## Computed entropy at 298 K and longitudinal speed of sound for elemental crystals

With PBE in Quantum ESPRESSO 7.5, the entropy at 298 K and longitudinal speed of sound were calculated for 8 elemental crystals, and the table collects the results.

```
crystal  structure  entropy at 298 K (J/(K·mol of atoms))  longitudinal speed of sound (km/s)
W              bcc                                   33.6                               5.153
Si         diamond                                   19.5                               8.681
Be             hcp                                    8.9                              13.290
Si        P6_3/mmc                                   19.7                               8.646
Nb             bcc                                   36.3                               4.911
Mg             hcp                                   32.1                               5.917
Mo             bcc                                   29.5                               6.444
C          diamond                                    2.4                              17.927
```

Sorting the crystals by longitudinal speed of sound gives the order by entropy at 298 K turned around. The longitudinal speed of sound of C, 17.927 km/s, is the highest in the table, and that of Nb, 4.911 km/s, is the lowest.